**Results for crystals of three elements: volume per atom and density**

For 11 crystals of three elements, the volume per atom and density were calculated with PET-MAD-S 1.6+D3(BJ) using UPET, and the results are given below. The mean atomic mass required no calculation. It was determined from the formula of each crystal.

```
crystal   structure  volume per atom (Å³)  density (g/cm³)  mean atomic mass (u)
Nb4SiTe4       Pbam                 25.79            6.511                   101
LuAl3O6          R3                  9.42            6.201                    35
TaNbO5         Pmm2                 13.81            6.078                    51
LaGaTe3        P3m1                 35.55            5.525                   118
YAlN2          R-3m                 11.25            5.311                    36
Ga4TeSe3      P-3m1                 25.85            5.167                    80
Ga2HgS4         I-4                 22.37            4.966                    67
La2Se2S       P-6m2                 34.26            4.534                    94
HgSO4         F-43m                 24.60            3.337                    49
ZnN2O6         Pa-3                 11.44            3.055                    21
KSbF6         Fm-3m                 22.60            2.525                    34
```

At 35.55 Å³, LaGaTe3 showed the largest volume per atom of the table. LuAl3O6 showed the smallest volume per atom, at 9.42 Å³. As a tendency, the volume per atom was larger for crystals with a higher mean atomic mass. LuAl3O6 was an exception when compared with ZnN2O6. Its mean atomic mass was higher, 35 u against 21 u, and yet its volume per atom was smaller, 9.42 Å³ against 11.44 Å³. Of the entries, 4 contain oxygen. Their mean volume per atom was 14.82 Å³, compared with 25.38 Å³ for the others.